### Computed band gaps of crystals of space group P-4m2

Here we have 8 crystals of space group P-4m2. Their band gaps were computed with PBEsol, using FLEUR MaX-R8.1. The crystal structures had been relaxed beforehand, using r2SCAN. The mean atomic mass simply comes from the formula and is not an output of the calculations.

| crystal | mean atomic mass (u) | band gap (eV) |
|---|---|---|
| GaInSb2 | 107 | 0.000 |
| GaInP2 | 62 | 0.835 |
| YGaP2 | 55 | 0.155 |
| GaInAs2 | 84 | 0.000 |
| ZnSnAs2 | 83 | 0.000 |
| Al2SbAs | 63 | 0.621 |
| ScTaO4 | 48 | 2.567 |
| Al2AsP | 40 | 1.141 |

- Averaged over the 4 crystals that contain gallium, the band gap is 0.247 eV, compared with 1.082 eV for the rest.
- If you compare crystals two at a time, the one with the larger band gap mostly has the lower mean atomic mass.
- Look at GaInP2 and YGaP2 to see that the rule is not strict: GaInP2 has a larger band gap (0.835 eV against 0.155 eV), but a higher mean atomic mass (62 u against 55 u).